## A table of formation energy, maximum zone-centre phonon frequency without LO shift and elastic constant C11 for crystals of space group R3

For 14 crystals of space group R3, the formation energy, maximum zone-centre phonon frequency without LO shift and elastic constant C11 were calculated with MACE-MPA-0, using MACE. The results are gathered in the table below. We should keep in mind that the mean atomic mass is taken from the formula. It is not a calculated result.

```
crystal,mean atomic mass (u),formation energy (eV/atom),"max. phonon at Γ, no LO shift (cm⁻¹)",C11 (GPa)
Pt4SiGe3,128.29,-0.37,213.3,137.9
Al4Pt3Rh,99.51,-1.05,320.0,293.8
NiIr3Si4,93.46,-0.56,348.2,373.1
WMoN2,76.95,-0.30,618.9,713.0
Ag2WSnS6,71.06,-0.17,376.4,40.3
LiHf2BiO6,66.89,-2.85,749.9,154.0
In3BiO6,64.94,-1.61,543.5,224.8
Ni4Sb3S5,63.36,-0.26,311.2,138.6
Co3PdSi3Ge,55.01,-0.42,370.8,300.4
LiHgAs3O6,48.03,-1.21,779.6,40.2
YGa2InO6,43.92,-2.27,604.5,274.2
LaYAl2O6,37.78,-3.22,683.6,284.0
MgZr2ZnO6,36.81,-2.93,695.6,253.4
YAl3O6,26.58,-3.22,735.0,359.4
```

- If we compare the mean atomic mass with the formation energy, we see a general tendency for a higher mean atomic mass to come with a higher formation energy.
- The tendency is not without exceptions. Compare Al4Pt3Rh with Ni4Sb3S5: the mean atomic mass of Al4Pt3Rh, 99.51 u, is higher than the 63.36 u of Ni4Sb3S5, and yet the formation energy of Al4Pt3Rh, −1.05 eV/atom, is lower than that of Ni4Sb3S5, −0.26 eV/atom.
- The 7 crystals that contain oxygen have a mean formation energy of −2.47 eV/atom, while the others average −0.45 eV/atom.